**Crystals of three elements: density, maximum zone-centre phonon frequency without LO shift and minimum optical phonon frequency**

For 13 crystals of three elements, the density, maximum zone-centre phonon frequency without LO shift and minimum optical phonon frequency were calculated with rigid-ion Morse, using LAMMPS 22 Jul 2025, and are collected in the table that follows.

| crystal | structure | density (g/cm³) | max. phonon at Γ, no LO shift (cm⁻¹) | min. optical phonon at Γ (cm⁻¹) |
|---|---|---|---|---|
| Al2CoO4 | spinel | 4.5 | 934.57 | 192.9 |
| MgSnO3 | R32 | 5.6 | 765.16 | 182.1 |
| Mg2ZnO3 | I4/mmm | 4.8 | 653.49 | 168.8 |
| Mg2Ge3O8 | C2/m | 4.8 | 899.53 | 165.0 |
| TiSn3O8 | Immm | 6.4 | 878.80 | 130.2 |
| BaCa3O4 | C2/m | 4.4 | 526.58 | 110.8 |
| BaSr3O4 | Pm-3m | 5.3 | 443.41 | 78.2 |
| BaTiO3 | P6_3/mmc | 5.8 | 820.45 | 69.0 |
| Ba2MgO3 | P-3m1 | 5.9 | 517.76 | -60.5 |
| Ba4CaO5 | I4/m | 5.8 | 413.01 | -83.3 |
| Ca2ZnO3 | P-6m2 | 3.5 | 696.74 | -88.5 |
| CaZn2O3 | I4/mmm | 5.5 | 680.87 | -100.3 |
| Ca5Zn2O7 | C2/m | 4.2 | 610.77 | -159.4 |

No clear tendency links the minimum optical phonon frequency with the density in this set of crystals.

Observe that some frequencies in the table carry a negative sign. By convention these represent imaginary frequencies, and they show that the structure is not stable in this form.